Results for point defects in crystals that contain gallium: distance to the site's neighbours and change in volume per atom

Listed below are 9 point defects in crystals that contain gallium together with their distance to the site's neighbours and change in volume per atom, as obtained from calculations with r2SCAN in the unnamed code.

```
crystal	crystal structure	defect	mean distance to neighbours (Å)	change in volume (%)
Ga2AsP	P-4m2	25% Hg	2.58	5.0
AlGa7Pt4	P-43m	Si-doped, cell of 48 atoms	2.47	-0.3
Ga5InBAs7	R3m	5% Be	2.28	-1.2
LaGa2PtIr	Cmme	Sn-doped, cell of 30 atoms	2.62	1.4
GaInCu2Te4	I-4	Ge-doped, cell of 32 atoms	2.77	0.8
Ti2GaN	P6_3/mmc	Fe-doped, cell of 32 atoms	2.87	-0.3
Zr5Ga2C3	R-3m	Ge-doped, cell of 30 atoms	3.15	-0.5
GaSb	zinc blende	12.5% Ag	2.67	0.5
Ba5Ga5Sn	P-6m2	Pb-doped, cell of 44 atoms	3.54	0.1
```

Comparing the columns for change in volume per atom and distance to the site's neighbours reveals no consistent trend. The largest change in volume per atom in the table belongs to Ga2AsP with 25% Hg (5.0 %), whereas the smallest change in volume per atom is found for Ga5InBAs7 with 5% Be (-1.2 %).